Listed below are the calculated volume per atom, formation energy and density of states near the Fermi level of 13 crystals of three elements. The calculations were done with PBEsol in GPAW. The mean atomic mass in the table is not a result of the calculations. It follows directly from the chemical formula.

```
crystal                    mean atomic mass (u)  volume per atom (Å³)  formation energy (eV/atom)  DOS within 0.2 eV of the Fermi level (states/eV per atom)
SnBiF (P-6m2)                             115.6                 21.40                       -0.78                                                      0.495
LiZnSb (P4/nmm)                            64.7                 20.10                       -0.31                                                      0.073
Bi2TeO2 (I4/mmm)                          115.5                 19.81                       -0.94                                                      0.044
V6CN2 (P312)                               38.4                 10.39                       -0.91                                                      0.516
InAgAu2 (F-43m)                           154.2                 17.96                       -0.11                                                      0.269
YAuGe (P6_3mc)                            119.5                 20.31                       -0.92                                                      0.248
Sr5Zn4Al (P4/mmm)                          72.7                 28.40                       -0.12                                                      0.664
Zr3P2S3 (P-62m)                            54.0                 19.13                       -1.27                                                      0.206
AgHgH3 (cubic perovskite)                  62.3                 11.45                        0.65                                                      0.213
Ti2AlC (P6_3/mmc)                          33.7                 13.64                       -0.76                                                      0.334
IrRu3Ge4 (R3)                              98.2                 14.27                       -0.29                                                      0.699
Be4GaRe (F-43m)                            48.7                  9.90                       -0.05                                                      0.538
CaScFe4 (F-43m)                            51.4                 14.24                        0.04                                                      0.858
```

Looking down the table, one sees that the volume per atom mostly follows the mean atomic mass: crystals with a higher mean atomic mass usually have a larger volume per atom. The trend does not hold for InAgAu2 and Sr5Zn4Al. Although InAgAu2 has the higher mean atomic mass of the two (154.2 u against 72.7 u), its volume per atom is smaller than that of Sr5Zn4Al (17.96 Å³ against 28.40 Å³). The largest volume per atom in the table belongs to Sr5Zn4Al, with 28.40 Å³, and the smallest volume per atom to Be4GaRe, with 9.90 Å³.